SIESTA calculations with optB88-vdW gave the volumes per atom of the 20 crystals of space group Imm2 set out in the table. Unlike the other columns, the mean atomic mass is not a computed quantity but follows from the formula.

| crystal | volume per atom (Å³) | mean atomic mass (u) |
|---|---|---|
| La2GaPt2As | 23.495 | 135.44 |
| Pt7Si4 | 15.332 | 134.35 |
| Ag3Sn | 19.710 | 110.58 |
| TaNbAs2 | 17.953 | 105.92 |
| La2GaPd2As | 23.510 | 105.88 |
| La2GaNi2As | 21.245 | 89.98 |
| AlGa2Sb2As | 28.200 | 80.81 |
| SnS | 25.713 | 75.38 |
| Nb2AsP | 17.146 | 72.93 |
| Sn2Pb4Sb2O13 | 15.113 | 72.27 |
| TiTaN2 | 10.429 | 64.21 |
| Sn2Pb4P2O13 | 13.084 | 63.63 |
| Hf3Ge3N8 | 12.407 | 61.82 |
| SiGe | 22.454 | 50.36 |
| NiPdRuSi6 | 15.291 | 48.30 |
| Mg2Cd3O5 | 14.858 | 46.58 |
| Si3GeC2 | 13.720 | 30.15 |
| Sc3AlN4 | 12.735 | 27.23 |
| Al3B5N8 | 10.469 | 15.44 |
| AlB3N4 | 10.214 | 14.43 |

On the whole, crystals with a larger volume per atom also have a higher mean atomic mass. The tendency is not without exceptions. SnS goes against this: its volume per atom is larger than that of Pt7Si4 (25.713 Å³ against 15.332 Å³), yet its mean atomic mass is lower (75.38 u against 134.35 u). Mean volume per atom: 24.113 Å³ for the 4 crystals that contain gallium, 15.414 Å³ for all the others.